Current results on band gaps for crystals that contain chlorine

I have now computed band gaps for 18 crystals that contain chlorine with PBE0@PBE, running GPAW, and the results are collected in the following table. Before these calculations, the structures had been relaxed with r2SCAN. Mean atomic masses follow from the formulas alone. They are not output of the calculations.

| crystal | structure | band gap (eV) | mean atomic mass (u) |
|---|---|---|---|
| Ca6As3Br2Cl | P31m | 3.102 | 55.0 |
| SnPbBi2Cl2O4 | Amm2 | 3.038 | 87.9 |
| CsNaCl2 | Cmcm | 6.869 | 56.7 |
| LaCl3 | P6_3/m | 7.351 | 61.3 |
| Cs2LiLaCl6 | Fm-3m | 7.333 | 62.4 |
| Na3YCl6 | Fm-3m | 5.920 | 37.1 |
| NaLiCl2 | P4/mmm | 7.677 | 25.2 |
| Li2ClF | P4/mmm | 8.679 | 17.1 |
| CaCl2 | Pnnm | 7.946 | 37.0 |
| KCl | rock salt | 7.250 | 37.3 |
| Na3LiCl4 | Pm-3m | 7.457 | 27.2 |
| Tl2SnCl6 | Fm-3m | 4.401 | 82.2 |
| CaBrCl | P2/m | 7.164 | 51.8 |
| KCl | CsCl type | 7.115 | 37.3 |
| AgCl | rock salt | 3.124 | 71.7 |
| CsAuCl3 | I4/mmm | 1.959 | 87.2 |
| LaCN2Cl | P2_1/m | 6.171 | 42.9 |
| Cs3Mg3BrCl8 | Cm | 6.746 | 55.7 |

I see a general tendency for a larger band gap to go with a lower mean atomic mass. The trend does not hold for LaCl3 and Na3YCl6. Although the band gap of LaCl3 is larger (7.351 eV compared with 5.920 eV), its mean atomic mass of 61.3 u is higher than the 37.1 u of Na3YCl6. Cs2LiLaCl6 and LaCN2Cl break the tendency as well. In my results Cs2LiLaCl6 has the larger band gap, 7.333 eV against 6.171 eV for LaCN2Cl, while its mean atomic mass of 62.4 u is higher than the 42.9 u I obtained for LaCN2Cl.

These results do not establish that all of the crystals can be made. Some of them exist so far only on paper.